Calculation record: formation energy, isotopically pure lattice thermal conductivity at 300 K and mean nearest-neighbour distance of crystals of space group P-43m

Calculations with PET-OMat-S in UPET 0.3.1 gave the formation energy, isotopically pure lattice thermal conductivity at 300 K and mean nearest-neighbour distance of 8 crystals of space group P-43m, which the table reports.

| crystal | formation energy (eV/atom) | lattice thermal conductivity at 300 K, single isotopes (W/(m K)) | mean nearest-neighbour distance (Å) |
|---|---|---|---|
| Si3Ge5 | 0.022 | 68.4 | 2.44 |
| Si5Ge3 | 0.021 | 91.4 | 2.40 |
| Si7Ge | 0.008 | 70.1 | 2.38 |
| AlGa3P4 | -0.473 | 51.3 | 2.38 |
| B4PN3 | -0.587 | 139.6 | 1.67 |
| Zn3HgS4 | -0.629 | 4.8 | 2.40 |
| Mg3ZnTe4 | -0.769 | 10.4 | 2.75 |
| GaAl3N4 | -1.212 | 109.2 | 1.91 |

In the table, the formation energy of Si3Ge5 (0.022 eV/atom) is the highest, and that of GaAl3N4 (-1.212 eV/atom) the lowest. The formation energy and the mean nearest-neighbour distance appear unrelated in these data. The 3 crystals that contain germanium have a mean formation energy of 0.017 eV/atom, the others a mean of -0.734 eV/atom.